The density, volume per atom and effective hole mass given here for 9 crystals that contain gallium were obtained by calculation, with r2SCAN+rVV10 as the method and VASP 6.6.1 as the code. The mean atomic mass is taken from the chemical formula and does not depend on the calculations.

```json
[
  {"crystal": "GaB2N3 (Amm2)", "mean atomic mass (u)": 22.23, "density (g/cm³)": 3.657, "volume per atom (Å³)": 10.1, "hole mass (mₑ)": 2.1},
  {"crystal": "GaBP2 (P3m1)", "mean atomic mass (u)": 35.62, "density (g/cm³)": 3.778, "volume per atom (Å³)": 15.7, "hole mass (mₑ)": 0.3},
  {"crystal": "GaBN2 (P-62m)", "mean atomic mass (u)": 27.14, "density (g/cm³)": 4.014, "volume per atom (Å³)": 11.2, "hole mass (mₑ)": 1.2},
  {"crystal": "Al2GaAs3 (Imm2)", "mean atomic mass (u)": 58.08, "density (g/cm³)": 4.253, "volume per atom (Å³)": 22.7, "hole mass (mₑ)": 0.2},
  {"crystal": "Ga5BN6 (P-62m)", "mean atomic mass (u)": 36.96, "density (g/cm³)": 4.949, "volume per atom (Å³)": 12.4, "hole mass (mₑ)": 1.8},
  {"crystal": "GaInAsP (Pmm2)", "mean atomic mass (u)": 72.61, "density (g/cm³)": 5.040, "volume per atom (Å³)": 23.9, "hole mass (mₑ)": 0.1},
  {"crystal": "Ga2TeSe (P3m1)", "mean atomic mass (u)": 86.50, "density (g/cm³)": 5.248, "volume per atom (Å³)": 27.4, "hole mass (mₑ)": 0.2},
  {"crystal": "NbGaC2 (P6_3mc)", "mean atomic mass (u)": 46.66, "density (g/cm³)": 5.770, "volume per atom (Å³)": 13.4, "hole mass (mₑ)": 0.7},
  {"crystal": "GaN (wurtzite)", "mean atomic mass (u)": 41.87, "density (g/cm³)": 6.117, "volume per atom (Å³)": 11.4, "hole mass (mₑ)": 0.4}
]
```

Comparing the columns shows that a smaller volume per atom mostly accompanies a larger effective hole mass, even if the pattern has exceptions. The tendency does not hold for Ga5BN6 and GaBN2. Here the crystal with the larger effective hole mass is Ga5BN6 (1.8 mₑ against 1.2 mₑ), but the volume per atom of Ga5BN6 (12.4 Å³) is larger than that of GaBN2 (11.2 Å³). Of the crystals in the table, GaB2N3 has the largest effective hole mass, at 2.1 mₑ, and GaInAsP the smallest effective hole mass, at 0.1 mₑ. Averaged over the 4 crystals that contain nitrogen, the effective hole mass is 1.4 mₑ. For the rest of the table the mean is 0.3 mₑ.